Elastic constant C44, mean nearest-neighbour distance, transverse speed of sound and density computed for crystals of space group R3

Here are 12 crystals of space group R3 with their elastic constant C44, mean nearest-neighbour distance, transverse speed of sound and density. The values were calculated with SevenNet-0, using SevenNet 0.13.0.

| crystal | C44 (GPa) | mean nearest-neighbour distance (Å) | transverse speed of sound (km/s) | density (g/cm³) |
|---|---|---|---|---|
| Hf3Ge3N8 | 46 | 1.91 | 2.3 | 7.5 |
| Li7TiO6 | 48 | 1.94 | 3.9 | 2.4 |
| YAlIn2O6 | 64 | 2.03 | 3.3 | 5.9 |
| Y2AlInO6 | 62 | 2.04 | 3.3 | 5.5 |
| MgHf2ZnO6 | 47 | 2.05 | 2.7 | 7.6 |
| NiSnBi2O6 | 41 | 2.13 | 2.1 | 8.4 |
| La2RuBiO6 | 24 | 2.19 | 1.6 | 7.4 |
| ZrHf3WMoN6 | 82 | 2.22 | 2.9 | 12.2 |
| Ga5InP6 | 28 | 2.40 | 2.7 | 4.1 |
| CsNaPb2F6 | 14 | 2.50 | 1.3 | 5.5 |
| Ga5InAs6 | 22 | 2.51 | 2.2 | 5.1 |
| Ga5InSb6 | 14 | 2.71 | 1.7 | 5.3 |

There is a tendency for a higher elastic constant C44 to go with a higher transverse speed of sound. It is a tendency, not a strict rule. The tendency does not hold for ZrHf3WMoN6 and Li7TiO6. Although ZrHf3WMoN6 has a higher elastic constant C44 (82 GPa against 48 GPa), its transverse speed of sound (2.9 km/s) is lower than that of Li7TiO6 (3.9 km/s). Take Ga5InP6 28 GPa, Ga5InAs6 22 GPa, Ga5InSb6 14 GPa. Only one element is replaced each time, by the next one down the same group, and the elastic constant C44 goes down at each step.